**Mean nearest-neighbour distance, Drude plasma energy and basal-plane product of resistivity and mean free path of crystals of space group I4/mmm**

For 11 crystals of space group I4/mmm, the mean nearest-neighbour distance, Drude plasma energy and basal-plane product of resistivity and mean free path were calculated with PBEsol using the unnamed code. The values are given below.

| crystal | mean nearest-neighbour distance (Å) | Drude plasma energy (eV) | basal-plane product of resistivity and mean free path (×10⁻¹⁶ Ω m²) |
|---|---|---|---|
| CuRh2 | 2.62 | 6.27 | 5.030 |
| Pd2Mo | 2.70 | 2.71 | 23.140 |
| HfF2 | 2.30 | 4.43 | 23.121 |
| LaO2 | 2.12 | 5.10 | 147.240 |
| Al3Ag | 2.85 | 10.15 | 6.462 |
| Nb2V | 2.72 | 7.38 | 4.148 |
| Al3Os2 | 2.56 | 4.42 | 11.535 |
| LaNi2B2C | 1.89 | 4.68 | 9.877 |
| CaNi2P2 | 2.40 | 4.68 | 13.710 |
| BaAg2As2 | 2.81 | 3.06 | 33.098 |
| PdPt2 | 2.75 | 7.70 | 4.024 |

- Where a crystal has a larger basal-plane product of resistivity and mean free path than another, its Drude plasma energy is in most cases lower.
- An exception is found for LaO2 and Al3Os2: LaO2 has the larger basal-plane product of resistivity and mean free path of the two (147.240 ×10⁻¹⁶ Ω m² against 11.535 ×10⁻¹⁶ Ω m²), yet its Drude plasma energy is higher (5.10 eV against 4.42 eV).
- This is also observed for Al3Ag and Nb2V. Here, Al3Ag is found to have the larger basal-plane product of resistivity and mean free path of the two (6.462 ×10⁻¹⁶ Ω m², against 4.148 ×10⁻¹⁶ Ω m² for Nb2V), but a Drude plasma energy of 10.15 eV, which is higher than the 7.38 eV of Nb2V.
- In terms of basal-plane product of resistivity and mean free path, LaO2 comes out on top with 147.240 ×10⁻¹⁶ Ω m², and PdPt2 at the bottom with 4.024 ×10⁻¹⁶ Ω m².